The table lists the mean nearest-neighbour distance, surface energy and density of states near the Fermi level of 7 films with (001) faces, as calculated at the optB88-vdW level with SIESTA 5.4.2.

\begin{tabular}{lrrrrr}
\hline
crystal & crystal structure & film & mean nearest-neighbour distance (Å) & surface energy (J/m²) & DOS within 0.2 eV of the Fermi level (states/eV per atom) \\
\hline
CdAg2(001) & Immm & 9.0 Å & 2.8951 & 1.2 & 0.272 \\
FeRu(001) & Fd-3m & 3.7 Å & 2.4438 & 2.8 & 1.453 \\
Ag3Sn(001) & Pmmn & 10.5 Å & 2.9292 & 0.8 & 0.308 \\
NiSi(001) & Pnma & 11.2 Å & 2.2989 & 2.1 & 0.404 \\
IrTe2(001) & C2/m & 9.0 Å & 2.6383 & 1.0 & 0.334 \\
InN(001) & rock salt & 9.3 Å & 2.3486 & 1.0 & 0.270 \\
ScAg2(001) & I4/mmm & 17.9 Å & 2.9192 & 1.6 & 0.655 \\
\hline
\end{tabular}

The density of states near the Fermi level ranges from 0.270 states/eV per atom for InN(001) to 1.453 states/eV per atom for FeRu(001). Where the density of states near the Fermi level is higher, the surface energy is mostly higher too. A departure from this tendency is seen for Ag3Sn(001) and InN(001). Although the density of states near the Fermi level of Ag3Sn(001) (0.308 states/eV per atom) is higher than that of InN(001) (0.270 states/eV per atom), its surface energy is lower, at 0.8 J/m² against 1.0 J/m².